This entry collects density, mean nearest-neighbour distance and formation energy for 18 crystals that contain tellurium. The values come from WC calculations carried out in SIESTA. Unlike the other columns, the mean atomic mass is fixed by the formula and was not calculated.

\begin{tabular}{lrrrr}
\hline
crystal & density (g/cm³) & mean nearest-neighbour distance (Å) & formation energy (eV/atom) & mean atomic mass (u) \\
\hline
Cu2SnTe3 (Imm2) & 6.041 & 2.610 & 0.0155 & 104.8 \\
Cu2HgSiTe4 (I-42m) & 6.419 & 2.602 & -0.0057 & 108.3 \\
Ge2SnTe3 (Immm) & 6.298 & 3.001 & -0.1608 & 107.8 \\
AlGaAg2Te4 (I-4) & 5.669 & 2.668 & -0.2003 & 102.9 \\
Zn3Hg3Te5Se (P3m1) & 7.000 & 2.650 & -0.2037 & 126.2 \\
ZnHg2TeSe2 (Immm) & 9.087 & 2.779 & -0.2362 & 125.4 \\
CdHgTeSe (Pmm2) & 6.803 & 2.709 & -0.3049 & 129.9 \\
Sn3Te2Se (I4/mmm) & 6.306 & 3.058 & -0.3635 & 115.1 \\
SnPb3Te4 (Pm-3m) & 7.793 & 3.218 & -0.3745 & 156.3 \\
Zn5CdTe3Se3 (P3m1) & 5.457 & 2.547 & -0.3866 & 88.3 \\
Sn3TeSe2 (Immm) & 6.185 & 3.019 & -0.4297 & 106.9 \\
Cd3TeSe2 (Immm) & 7.103 & 2.822 & -0.4303 & 103.8 \\
Pb2TeS (P4/mmm) & 7.885 & 3.115 & -0.4579 & 143.5 \\
Cd4TeSe3 (Pmm2) & 5.673 & 2.664 & -0.4823 & 101.8 \\
Cd4TeSeS2 (Pm) & 5.361 & 2.578 & -0.5278 & 90.0 \\
ZnCd3TeSeS2 (Pm) & 5.211 & 2.494 & -0.5298 & 84.2 \\
Cd4TeS3 (Pmm2) & 5.175 & 2.567 & -0.5497 & 84.2 \\
BaTiTe3 (P6\_3/mmc) & 6.087 & 2.968 & -1.1479 & 113.6 \\
\hline
\end{tabular}

The largest mean nearest-neighbour distance here belongs to SnPb3Te4 (3.218 Å), and the smallest to ZnCd3TeSeS2 (2.494 Å). There is a broad tendency for the mean atomic mass and the mean nearest-neighbour distance to rise together, with some exceptions. Zn3Hg3Te5Se does not follow this pattern: its mean atomic mass is higher than that of Sn3TeSe2 (126.2 u against 106.9 u), yet its mean nearest-neighbour distance is smaller (2.650 Å against 3.019 Å). Cu2HgSiTe4 and AlGaAg2Te4 also run against the trend: Cu2HgSiTe4 has the higher mean atomic mass (108.3 u against 102.9 u), yet its mean nearest-neighbour distance of 2.602 Å is smaller than that of AlGaAg2Te4 (2.668 Å).